# Data set: crystals of two elements and their minimum optical phonon frequency and maximum zone-centre phonon frequency without LO shift

Each row of the table is one of 9 crystals of two elements. The columns give minimum optical phonon frequency and maximum zone-centre phonon frequency without LO shift, calculated with PET-OMAD-S and the program UPET.

| crystal | min. optical phonon at Γ (cm⁻¹) | max. phonon at Γ, no LO shift (cm⁻¹) |
|---|---|---|
| Ge3C (P2_1/m) | -585.9 | 674.24 |
| ZnF2 (P4_2/mnm) | -42.4 | 501.58 |
| WSe3 (Imma) | -41.1 | 294.95 |
| Cd7Pd (Pmm2) | 34.7 | 167.97 |
| CuAg2 (I4/mcm) | 64.6 | 286.91 |
| SrCu5 (P6/mmm) | 74.8 | 243.59 |
| GaPd (P2_13) | 93.8 | 228.93 |
| TaBe2 (cubic Laves) | 159.2 | 614.90 |
| NbC (P6_3/mmc) | 199.0 | 624.45 |

Now we compare the minimum optical phonon frequency with the maximum zone-centre phonon frequency without LO shift. In this table, no clear relation between them can be seen. The highest maximum zone-centre phonon frequency without LO shift in the table belongs to Ge3C, at 674.24 cm⁻¹. The lowest belongs to Cd7Pd, at 167.97 cm⁻¹.

Look at the signs of the phonon frequencies in the table. A negative value marks an imaginary frequency. Such a frequency tells us that this form of the structure is not stable.